**Screening results: elastic constant C44, Young's modulus, elastic constant C13 and bulk modulus for crystals that contain silicon**

For this screening we calculated the elastic constant C44, Young's modulus, elastic constant C13 and bulk modulus of 10 crystals that contain silicon using MACE-MPA-0 as implemented in MACE 0.3.16, and the results are collected in the table.

```
crystal     structure  C44 (GPa)  Young's modulus (GPa)  C13 (GPa)  bulk modulus (GPa)
CoMoSi          P-62m      173.3                  286.4     238.39                 262
NbCo6Si6       P6/mmm       90.0                  273.9     117.58                 209
TaWSi2Ge2        P4mm      120.3                  297.9      87.18                 175
Ni2Pd2SiGe      P-6m2       45.7                  122.5     120.65                 168
Ni2RuSi6        P-3m1       36.8                   86.9     134.33                 156
ZrSiC2         P6_3mc       23.3                   95.9     113.40                 147
Ni4SiGe3           R3       38.6                   99.2     108.63                 140
SiGe            I-4m2       57.9                  114.3      58.42                  79
SiGe11           P3m1       38.2                  108.6      37.99                  75
Al7Si7Ge2        P3m1       15.0                   34.8      53.46                  57
```

There is a general tendency for a higher elastic constant C44 to come with a higher Young's modulus, with some exceptions. Not every crystal fits, though. TaWSi2Ge2 has a Young's modulus of 297.9 GPa against 286.4 GPa for CoMoSi, but its elastic constant C44, at 120.3 GPa, is lower than the 173.3 GPa of CoMoSi. Among these crystals, TaWSi2Ge2 has the highest Young's modulus, at 297.9 GPa, while Al7Si7Ge2 has the lowest Young's modulus, at 34.8 GPa.